Formation energy and volume per atom of selected crystals that contain zirconium

The table below lists formation energy and volume per atom for 7 crystals that contain zirconium, calculated with r2SCAN in VASP. The mean atomic mass is not a calculated result. It follows directly from the formula.

```
crystal        structure  formation energy (eV/atom)  mean atomic mass (u)  volume per atom (Å³)
ZrPt7Si8              Pm                       -0.65                 105.1                 15.60
ZrHfTi2Si2Ge2         Pm                       -0.78                  70.9                 16.61
Zr2Hf2CN2             P2                       -1.47                  82.8                 13.84
ZrTi2CN2          I4/mmm                       -1.59                  37.8                 10.79
ZrHf2NbSi4          Pmm2                       -0.46                  81.7                 17.29
BaZrFe2O6         P4/mmm                       -2.23                  43.6                 11.38
ZrHfTiSe6           P3m1                       -1.07                  87.9                 21.48
```

Crystals with a higher formation energy tend to have a larger volume per atom as well, though not without exceptions. Compare ZrPt7Si8 with ZrHfTiSe6: formation energy -0.65 eV/atom against -1.07 eV/atom, so ZrPt7Si8 has the higher formation energy. Its volume per atom, 15.60 Å³, is still smaller than the 21.48 Å³ of ZrHfTiSe6.

Of all entries, ZrHfTiSe6 has the largest volume per atom, at 21.48 Å³. ZrTi2CN2 has the smallest, at 10.79 Å³. The 4 crystals that contain hafnium have a mean volume per atom of 17.30 Å³, the rest a mean of 12.59 Å³.